Each row of the table is one of 6 crystals that contain indium, and the columns give the isotopically pure lattice thermal conductivity at 300 K, maximum zone-centre phonon frequency without LO shift and volume per atom. These values were obtained by calculation with PBEsol in VASP.

| crystal | structure | lattice thermal conductivity at 300 K, single isotopes (W/(m K)) | max. phonon at Γ, no LO shift (cm⁻¹) | volume per atom (Å³) |
|---|---|---|---|---|
| InTlSe2 | I4/mcm | 1 | 227.29 | 27.17 |
| In3BiP2 | I-4m2 | 5 | 291.72 | 29.09 |
| Sc3InN4 | R-3m | 12 | 633.54 | 11.54 |
| AlGaInSb3 | P3m1 | 13 | 313.75 | 30.83 |
| InCuO2 | P6_3/mmc | 26 | 710.33 | 13.69 |
| In4AsP3 | P-4m2 | 33 | 320.84 | 26.08 |

Sort the rows by volume per atom and the maximum zone-centre phonon frequency without LO shift mostly drops as you go, so a larger volume per atom usually means a lower maximum zone-centre phonon frequency without LO shift. The trend breaks for AlGaInSb3 and InTlSe2: AlGaInSb3 has a larger volume per atom (30.83 Å³, against 27.17 Å³ for InTlSe2), but the maximum zone-centre phonon frequency without LO shift of AlGaInSb3 is higher, at 313.75 cm⁻¹ against 227.29 cm⁻¹. Of all the crystals listed, AlGaInSb3 has the largest volume per atom and Sc3InN4 the smallest volume per atom, with 30.83 Å³ and 11.54 Å³.